## Crystals that contain oxygen, calculated elastic constant C11 and Young's modulus

Listed below are the elastic constant C11 and Young's modulus of 9 crystals that contain oxygen. All values were obtained from calculations with PET-OMat-S in UPET.

| crystal | structure | C11 (GPa) | Young's modulus (GPa) |
|---|---|---|---|
| VMn2AlO6 | R3 | 305 | 189.31 |
| La2TiGaO6 | P4/mmm | 305 | 193.09 |
| Li4Cr3NiO8 | R-3m | 274 | 149.26 |
| Li2IrOsO6 | R3 | 260 | 197.31 |
| Sr2MnOsO6 | P4/mmm | 215 | 146.69 |
| MgCdWGeO6 | R3 | 181 | 113.46 |
| Ba2MnMoO6 | Fm-3m | 178 | 154.46 |
| PtGeO2 | R-3m | 161 | 116.62 |
| K2WO4 | spinel | 69 | 43.64 |

Crystals with a higher elastic constant C11 mostly have a higher Young's modulus as well. This does not hold for VMn2AlO6 and Li2IrOsO6. The elastic constant C11 of VMn2AlO6 is higher (305 GPa against 260 GPa), but its Young's modulus is lower (189.31 GPa against 197.31 GPa).